### The densities of states near the Fermi level of crystals that contain cobalt

This table gives the densities of states near the Fermi level of 9 crystals that contain cobalt. The figures were calculated, using rVV10 within VASP. The geometries used here come from an earlier relaxation with PBEsol. The mean atomic mass in the table is not a calculated result. It follows directly from the chemical formula.

| crystal | DOS within 0.2 eV of the Fermi level (states/eV per atom) | mean atomic mass (u) |
|---|---|---|
| Al4CoNi2Ru (Pmmm) | 0.4 | 48.16 |
| Al6CoCu2 (P-3m1) | 0.4 | 38.66 |
| CoNiRuSi6 (I4mm) | 0.4 | 43.02 |
| Al4CoNi2Cu (Pmmm) | 0.5 | 43.47 |
| AlCo2Cu2 (Imm2) | 0.7 | 54.39 |
| Fe2Co3Ni2Pt (Pmmm) | 0.8 | 75.12 |
| MnFe2Co3Ni2 (Pmmm) | 1.1 | 57.60 |
| TiCo (P-3m1) | 1.4 | 53.40 |
| LaCo5 (P6/mmm) | 1.6 | 72.26 |

The mean atomic mass hardly separates AlCo2Cu2 (54.39 u) from TiCo (53.40 u). The density of states near the Fermi level, by contrast, does: 0.7 states/eV per atom against 1.4 states/eV per atom. The mean atomic mass and the density of states near the Fermi level tend to rise together: a higher mean atomic mass mostly goes with a higher density of states near the Fermi level.

The trend does not hold for Fe2Co3Ni2Pt and TiCo. Although the mean atomic mass of Fe2Co3Ni2Pt is higher (75.12 u against 53.40 u), its density of states near the Fermi level of 0.8 states/eV per atom is lower than the 1.4 states/eV per atom of TiCo. The mean density of states near the Fermi level is 0.5 states/eV per atom among the 4 crystals that contain aluminium and 1.1 states/eV per atom among those that do not.